**Computed substitution energy, maximum gap near the Fermi level and change in volume per atom for point defects in crystals that contain sodium**

Here are 14 point defects in crystals that contain sodium, each with its substitution energy, maximum gap near the Fermi level and change in volume per atom as calculated with r2SCAN in the unnamed plane-wave code.

| crystal | crystal structure | defect | substitution energy (eV) | max. gap near the Fermi level (eV) | change in volume (%) |
|---|---|---|---|---|---|
| K2Na3Br5 | I4/mmm | Cs-doped, cell of 50 atoms | 0.41 | 4.8 | 2.0 |
| NaNO3 | R-3c | Si-doped, cell of 30 atoms | -3.84 | 3.5 | 3.2 |
| Na7Al3O8 | P-1 | Ga-doped, cell of 36 atoms | 2.95 | 3.4 | 0.7 |
| KNaMg2F6 | P4/mmm | Cs-doped, cell of 40 atoms | 0.76 | 7.6 | 2.3 |
| Na2SO4 | Fddd | F-doped, cell of 28 atoms | 0.97 | 3.0 | 3.0 |
| Na3SbSeS3 | R3m | Ti-doped, cell of 32 atoms | -2.26 | 2.1 | -1.8 |
| NaLi4F5 | I4/mmm | Zn-doped, cell of 50 atoms | 5.29 | 5.5 | 4.0 |
| Na3InP2O8 | C2/m | Se-doped, cell of 42 atoms | 4.18 | 3.6 | 4.7 |
| NaZnAs | P4/nmm | Cu-doped, cell of 24 atoms | 0.53 | 0.9 | -1.4 |
| Na2Ge3P3 | C2/m | Ca-doped, cell of 32 atoms | -0.23 | 1.2 | -0.3 |
| Na3ClO | Pm-3m | Br-doped, cell of 40 atoms | 0.26 | 2.7 | 0.6 |
| NaLiNb2O6 | R3 | F-doped, cell of 40 atoms | 0.05 | 3.1 | 0.5 |
| NaCrS2 | R-3m | I-doped, cell of 28 atoms | 1.95 | 1.4 | 4.0 |
| Na4HgP2 | R-3m | C-doped, cell of 28 atoms | 4.68 | 0.6 | -3.2 |

Of all entries, Cs-doped KNaMg2F6 has the largest maximum gap near the Fermi level (7.6 eV) and C-doped Na4HgP2 the smallest maximum gap near the Fermi level (0.6 eV). As a rule, a larger change in volume per atom comes with a larger maximum gap near the Fermi level here, with some exceptions. I-doped NaCrS2 and Ga-doped Na7Al3O8 are an exception. I-doped NaCrS2 has a larger change in volume per atom than Ga-doped Na7Al3O8 (4.0 % and 0.7 %), but a smaller maximum gap near the Fermi level (1.4 eV and 3.4 eV). Likewise, Se-doped Na3InP2O8 has a larger change in volume per atom than Cs-doped KNaMg2F6, at 4.7 % against 2.3 %, and still a smaller maximum gap near the Fermi level, at 3.6 eV against 7.6 eV.